### The c-axis Drude plasma energy, basal-plane phonon-limited resistivity at 300 K and product of resistivity and mean free path of crystals of three elements

For 12 crystals of three elements, the c-axis Drude plasma energy, basal-plane phonon-limited resistivity at 300 K and product of resistivity and mean free path were calculated with r2SCAN using the unnamed code, and the results are given in the following table.

```json
[
  {"crystal": "CoPtO2", "structure": "R-3m", "c-axis Drude plasma energy (eV)": 0.12, "basal-plane phonon-limited resistivity at 300 K (μΩ cm)": 2.36, "resistivity × mean free path (×10⁻¹⁶ Ω m²)": 22.30},
  {"crystal": "Ta2NbN3", "structure": "P-62m", "c-axis Drude plasma energy (eV)": 3.12, "basal-plane phonon-limited resistivity at 300 K (μΩ cm)": 12.53, "resistivity × mean free path (×10⁻¹⁶ Ω m²)": 35.33},
  {"crystal": "ZrTiC2", "structure": "R-3m", "c-axis Drude plasma energy (eV)": 3.66, "basal-plane phonon-limited resistivity at 300 K (μΩ cm)": 17.24, "resistivity × mean free path (×10⁻¹⁶ Ω m²)": 27.02},
  {"crystal": "HfTiC2", "structure": "R-3m", "c-axis Drude plasma energy (eV)": 3.83, "basal-plane phonon-limited resistivity at 300 K (μΩ cm)": 14.37, "resistivity × mean free path (×10⁻¹⁶ Ω m²)": 25.34},
  {"crystal": "Hf2Al3Ir", "structure": "R-3m", "c-axis Drude plasma energy (eV)": 4.43, "basal-plane phonon-limited resistivity at 300 K (μΩ cm)": 27.98, "resistivity × mean free path (×10⁻¹⁶ Ω m²)": 14.55},
  {"crystal": "AlCuRh2", "structure": "P4/mmm", "c-axis Drude plasma energy (eV)": 5.29, "basal-plane phonon-limited resistivity at 300 K (μΩ cm)": 14.95, "resistivity × mean free path (×10⁻¹⁶ Ω m²)": 8.10},
  {"crystal": "InNiCu2", "structure": "P4/mmm", "c-axis Drude plasma energy (eV)": 5.81, "basal-plane phonon-limited resistivity at 300 K (μΩ cm)": 7.20, "resistivity × mean free path (×10⁻¹⁶ Ω m²)": 7.97},
  {"crystal": "Ta3VN2", "structure": "P3m1", "c-axis Drude plasma energy (eV)": 5.83, "basal-plane phonon-limited resistivity at 300 K (μΩ cm)": 28.14, "resistivity × mean free path (×10⁻¹⁶ Ω m²)": 10.69},
  {"crystal": "MgTaPt2", "structure": "P4/mmm", "c-axis Drude plasma energy (eV)": 6.23, "basal-plane phonon-limited resistivity at 300 K (μΩ cm)": 11.21, "resistivity × mean free path (×10⁻¹⁶ Ω m²)": 12.00},
  {"crystal": "In4NiAg", "structure": "P4/mmm", "c-axis Drude plasma energy (eV)": 6.36, "basal-plane phonon-limited resistivity at 300 K (μΩ cm)": 6.94, "resistivity × mean free path (×10⁻¹⁶ Ω m²)": 11.08},
  {"crystal": "In4NiAu", "structure": "P4/mmm", "c-axis Drude plasma energy (eV)": 6.68, "basal-plane phonon-limited resistivity at 300 K (μΩ cm)": 6.18, "resistivity × mean free path (×10⁻¹⁶ Ω m²)": 10.85},
  {"crystal": "AlGaRu2", "structure": "P4/mmm", "c-axis Drude plasma energy (eV)": 7.37, "basal-plane phonon-limited resistivity at 300 K (μΩ cm)": 8.62, "resistivity × mean free path (×10⁻¹⁶ Ω m²)": 6.04}
]
```

Of the crystals in the table, Ta3VN2 had the highest basal-plane phonon-limited resistivity at 300 K, at 28.14 μΩ cm, and CoPtO2 the lowest, at 2.36 μΩ cm. Knowing the basal-plane phonon-limited resistivity at 300 K of a crystal in this table gave little indication of its c-axis Drude plasma energy.